For 16 crystals of space group R3m, the table gives the mean nearest-neighbour distance and density as GFN1-xTB calculations in tblite yield them. The mean atomic mass in the table follows from the formula and not from the calculations.

| crystal | mean nearest-neighbour distance (Å) | mean atomic mass (u) | density (g/cm³) |
|---|---|---|---|
| In7SbAs6 | 2.645 | 98.2 | 5.6 |
| In5SbAs2P2 | 2.616 | 90.8 | 5.3 |
| Si4GeSn5 | 2.557 | 77.9 | 4.7 |
| Si3Sn2 | 2.536 | 64.3 | 4.1 |
| GaIn4P5 | 2.529 | 68.4 | 4.4 |
| Ga5SbAs2P2 | 2.475 | 68.2 | 4.7 |
| Si4GeSn2 | 2.469 | 60.3 | 4.1 |
| AlGa6As5P2 | 2.453 | 63.0 | 4.5 |
| AlGaIn2AsP3 | 2.451 | 61.8 | 4.3 |
| Ge4Sn5C | 2.449 | 89.6 | 6.0 |
| AlGa3As2P2 | 2.436 | 56.0 | 4.1 |
| Al5SbAs2P2 | 2.396 | 46.8 | 3.5 |
| AlGa7As6N2 | 2.312 | 62.0 | 4.9 |
| B2AsP | 2.000 | 31.9 | 4.2 |
| Si6SnC7 | 1.935 | 26.5 | 3.8 |
| B8As3PN4 | 1.715 | 24.9 | 4.3 |

The mean nearest-neighbour distance ranges from 1.715 Å for B8As3PN4 to 2.645 Å for In7SbAs6. A higher mean atomic mass usually goes with a larger mean nearest-neighbour distance, although the trend is not strict.

One exception involves Ge4Sn5C and Si3Sn2. Although Ge4Sn5C has the higher mean atomic mass, with 89.6 u against 64.3 u, its mean nearest-neighbour distance of 2.449 Å is smaller than that of Si3Sn2, 2.536 Å. Down one group of the periodic table, with only one element changing, the mean nearest-neighbour distance rises at each step: Al5SbAs2P2 2.396 Å, Ga5SbAs2P2 2.475 Å, In5SbAs2P2 2.616 Å.